Formation energy and band gap for a set of crystals that contain antimony

Table contents: formation energy and band gap of 10 crystals that contain antimony, from r2SCAN calculations performed with GPAW. The mean atomic masses listed are formula-based values, not calculation results.

| crystal | structure | formation energy (eV/atom) | mean atomic mass (u) | band gap (eV) |
|---|---|---|---|---|
| CoPdSbAs | Pmm2 | -0.19 | 90.51 | 0.0 |
| In3SbP2 | I-4m2 | -0.29 | 88.03 | 0.3 |
| AlGa2InSbAs3 | Cm | -0.40 | 78.47 | 0.4 |
| CaZrNi2Sb2 | R3m | -0.81 | 82.03 | 0.3 |
| MgSb2O6 | P4_2/mnm | -1.99 | 40.42 | 2.2 |
| GaIn2SbAs2 | Imm2 | -0.35 | 95.16 | 0.2 |
| TiSb | P6_3/mmc | -0.21 | 84.81 | 0.0 |
| Al3Sb2P | Cm | -0.39 | 59.24 | 1.0 |
| GaIn2Sb3 | Cc | -0.23 | 110.77 | 0.2 |
| Al5Ga3Sb4As4 | Pm | -0.37 | 70.68 | 0.4 |

A higher formation energy is mostly accompanied by a smaller band gap. Al3Sb2P deviates from this trend: its formation energy (-0.39 eV/atom) exceeds that of CaZrNi2Sb2 (-0.81 eV/atom), yet its band gap (1.0 eV) is larger than that of CaZrNi2Sb2 (0.3 eV).

Such calculations give no indication of whether every crystal here can be made. Some are hypothetical.